The following 9 crystals of space group Pmma are listed with their formation energy, effective electron mass, density and effective hole mass, as calculated in VASP 6.6.1 with PBE.

| crystal | formation energy (eV/atom) | electron mass (mₑ) | density (g/cm³) | hole mass (mₑ) |
|---|---|---|---|---|
| MgHfAl2O6 | −3.00 | 0.821 | 6.0 | 1.2 |
| CaPbO2 | −1.92 | 0.251 | 6.9 | 0.3 |
| LaTiNO2 | −2.68 | 0.485 | 6.2 | 0.5 |
| MgZnSnO4 | −1.89 | 0.244 | 5.4 | 2.8 |
| Sc2TaNbO8 | −3.11 | 0.961 | 5.6 | 2.2 |
| Li2BiSbO4 | −1.45 | 0.287 | 6.2 | 0.6 |
| LuYAl2O6 | −3.31 | 0.789 | 6.7 | 1.0 |
| LuScAl2O6 | −3.25 | 1.596 | 6.2 | 1.2 |
| LaHfNO2 | −2.75 | 0.583 | 8.5 | 0.6 |

Crystals with a higher formation energy mostly have a smaller effective electron mass. Sc2TaNbO8 and LuYAl2O6 depart from this. The formation energy of Sc2TaNbO8 is higher (−3.11 eV/atom against −3.31 eV/atom), but its effective electron mass is larger (0.961 mₑ against 0.789 mₑ).

Not all of these crystals are known to be makeable. Calculations of this kind cannot show this, and some exist only on paper.